The table below lists the work function and density of states near the Fermi level of 10 films that contain silver, which we calculate with PBE in Quantum ESPRESSO. The crystal structures used here are relaxed beforehand with PBEsol.

```
crystal       crystal structure                     film  work function (eV)  DOS within 0.2 eV of the Fermi level (states/eV per atom)
Ag3Sn(100)                 Pmmn                   11.9 Å                4.41                                                      0.285
Ag2Au3(111)                   –  12 Å, Ag at the surface                4.58                                                      0.291
ZnAg3(111)           Cu3Au type                   11.5 Å                4.48                                                      0.307
Ag2Au5(311)                   –   9 Å, Ag at the surface                4.38                                                      0.317
LiAg(110)                     –  10 Å, Ag at the surface                3.91                                                      0.327
AgAu(11-20)                   –   9 Å, Ag at the surface                4.57                                                      0.340
Al3Ag(111)           Cu3Au type                   11.6 Å                3.99                                                      0.427
Ti2CuAg(110)               P4mm                    8.9 Å                4.30                                                      0.867
ScAg(110)             CsCl type                   12.0 Å                3.61                                                      0.952
Hf2Ag(001)               I4/mmm                   11.8 Å                3.85                                                      1.425
```

For work function, the values run between 3.61 eV for ScAg(110) and 4.58 eV for Ag2Au3(111). In most cases, a higher density of states near the Fermi level goes together with a smaller work function. The tendency does not hold for AgAu(11-20) and Ag3Sn(100). With 0.340 states/eV per atom against 0.285 states/eV per atom, AgAu(11-20) has the higher density of states near the Fermi level, yet its work function (4.57 eV) is larger than that of Ag3Sn(100) (4.41 eV). The 3 crystals that contain gold have a mean work function of 4.51 eV, the others one of 4.08 eV.